The following table gives calculated values of surface energy, mean nearest-neighbour distance, work function and density of states near the Fermi level for 9 films with (11-20) faces that contain copper. All values were obtained with PBE in the unnamed code.

| crystal | crystal structure | film | surface energy (J/m²) | mean nearest-neighbour distance (Å) | work function (eV) | DOS within 0.2 eV of the Fermi level (states/eV per atom) |
|---|---|---|---|---|---|---|
| CoCu(11-20) | WC type | 7.5 Å | 1.94 | 2.3956 | 4.43 | 1.1 |
| Al2Ni3Cu3(11-20) | R-3m | 10.2 Å | 1.63 | 2.4437 | 4.80 | 0.6 |
| CoCuSi4(11-20) | R-3m | 5.8 Å | 1.23 | 2.3414 | 4.93 | 0.5 |
| CuAu(11-20) | WC type | 5.7 Å | 0.97 | 2.5762 | 4.89 | 0.4 |
| Ni3CuSn2(11-20) | P-6m2 | 8.6 Å | 0.76 | 2.5309 | 4.45 | 0.6 |
| CuAuSn2(11-20) | P-6m2 | 6.5 Å | 0.71 | 2.6276 | 4.21 | 0.5 |
| NaCu4Sb2(11-20) | R-3m | 8.6 Å | 0.61 | 2.6315 | 4.15 | 0.4 |
| CuBi(11-20) | NiAs type | 8.8 Å | 0.53 | 2.6605 | 4.18 | 0.3 |
| Cu2TeSe(11-20) | P-6m2 | 4.1 Å | 0.13 | 2.4927 | 5.00 | 1.0 |

A higher density of states near the Fermi level is, for the most part, accompanied by a smaller mean nearest-neighbour distance. Cu2TeSe(11-20) departs from this trend. Its density of states near the Fermi level is higher than that of CoCuSi4(11-20) (1.0 states/eV per atom against 0.5 states/eV per atom), yet its mean nearest-neighbour distance is larger (2.4927 Å against 2.3414 Å). Within this set, the highest density of states near the Fermi level belongs to CoCu(11-20) (1.1 states/eV per atom), while the lowest density of states near the Fermi level is found for CuBi(11-20) (0.3 states/eV per atom).